The table lists mean nearest-neighbour distance, minimum optical phonon frequency and maximum zone-centre phonon frequency without LO shift for 13 crystals of four elements, calculated with PET-OMat-S in UPET.

```
crystal              mean nearest-neighbour distance (Å)  min. optical phonon at Γ (cm⁻¹)  max. phonon at Γ, no LO shift (cm⁻¹)
HfNb3CN3 (Amm2)                                     2.20                            120.6                                   701
Sc3Al2InN6 (P31m)                                   1.99                            143.1                                   647
LaScAl2N4 (R-3m)                                    2.20                             42.7                                   618
TiNbMn2O6 (R3)                                      2.00                            130.3                                   615
SrCo2SeC (I4mm)                                     2.25                            116.4                                   461
Y4MnFe3Si4 (P-4m2)                                  2.55                             56.5                                   383
PdPt3Si2Ge2 (Pm)                                    2.47                             35.1                                   370
Al6Co2RhIr3 (P-3m1)                                 2.54                             79.9                                   356
Al6CuRuMo (I4mm)                                    2.53                             76.1                                   336
MnFeCo2Ni4 (P-4m2)                                  2.48                            159.0                                   280
TiFeCoPt (P4mm)                                     2.52                            123.0                                   250
Na2CuBr2Cl (P3m1)                                   2.78                            -48.4                                   217
BaSrZnAs2 (P3m1)                                    2.92                             57.8                                   179
```

The mean nearest-neighbour distance ranges from 1.99 Å for Sc3Al2InN6 to 2.92 Å for BaSrZnAs2. As the maximum zone-centre phonon frequency without LO shift rises, the mean nearest-neighbour distance mostly falls. Y4MnFe3Si4 is an exception: its maximum zone-centre phonon frequency without LO shift is higher than that of MnFeCo2Ni4 (383 cm⁻¹ against 280 cm⁻¹), yet its mean nearest-neighbour distance is larger (2.55 Å against 2.48 Å). Al6Co2RhIr3 and TiFeCoPt also depart from the tendency: the maximum zone-centre phonon frequency without LO shift of Al6Co2RhIr3 is higher (356 cm⁻¹ against 250 cm⁻¹), but its mean nearest-neighbour distance is larger (2.54 Å against 2.52 Å).

The table gives imaginary frequencies as negative values. Any such value means that the structure is not stable in this form. Some of these crystals exist only on paper, and calculations of this kind do not show which can be made.